Point defects in crystals that contain selenium: distance to the site's neighbours and change in volume per atom

Here we have calculated the distance to the site's neighbours and change in volume per atom for 15 point defects in crystals that contain selenium, using PBE+D3(BJ) as the method and GPAW as the program, and collected the results in a table.

| crystal | crystal structure | defect | mean distance to neighbours (Å) | change in volume (%) |
|---|---|---|---|---|
| Al4TeSeS2 | P3m1 | Zn-doped, cell of 32 atoms | 2.42 | −1.65 |
| Mo4Te3Se2S3 | P3m1 | Bi-doped, cell of 36 atoms | 2.87 | 0.07 |
| Ga4Se3S | P3m1 | Zn-doped, −2.4% biaxial strain in the (0001) plane, cell of 32 atoms | 2.41 | −2.54 |
| W4Te3Se5 | P3m1 | 16.7% I | 2.85 | 0.30 |
| Hf2Se3S | P-3m1 | As-doped, cell of 36 atoms | 2.65 | −0.81 |
| ZrSe2 | CdI2 type | 5.56% Sb | 2.91 | −0.59 |
| HfSnSe2S2 | P3m1 | V-doped, cell of 24 atoms | 2.47 | −2.22 |
| HfSe2 | CdI2 type | 12.5% P, −1% biaxial strain in the (0001) plane | 2.55 | −2.37 |
| W2SeS3 | P3m1 | Br-doped, cell of 36 atoms | 2.64 | 0.02 |
| Ga3InSe4 | P3m1 | Bi-doped, cell of 32 atoms | 2.68 | 1.19 |
| ZrHf3Se4S4 | P3m1 | Cl-doped, cell of 36 atoms | 2.69 | −0.14 |
| Sb2TeSe2 | R3m | 25% I, −1% biaxial strain in the (0001) plane | 3.13 | 1.58 |
| MoSeS | P3m1 | As-doped, cell of 36 atoms | 2.53 | −0.60 |
| Ga2TeSe | P3m1 | Zn-doped, cell of 32 atoms | 2.56 | −1.35 |
| TaNbSe2S2 | P3m1 | 8.33% Br | 2.65 | 0.61 |

As a rule of thumb for this table, a larger distance to the site's neighbours mostly comes with a larger change in volume per atom, even if not every pair of crystals follows it. Not every pair follows the trend, however. ZrSe2 with 5.56% Sb has a larger distance to the site's neighbours than TaNbSe2S2 with 8.33% Br, with 2.91 Å compared with 2.65 Å, but its change in volume per atom of −0.59 % is smaller than the 0.61 % of TaNbSe2S2 with 8.33% Br. We see the same kind of exception when we compare Bi-doped Mo4Te3Se2S3 with Bi-doped Ga3InSe4. The distance to the site's neighbours of Bi-doped Mo4Te3Se2S3 is larger, 2.87 Å rather than 2.68 Å, but its change in volume per atom is smaller, with 0.07 % for Bi-doped Mo4Te3Se2S3 and 1.19 % for Bi-doped Ga3InSe4.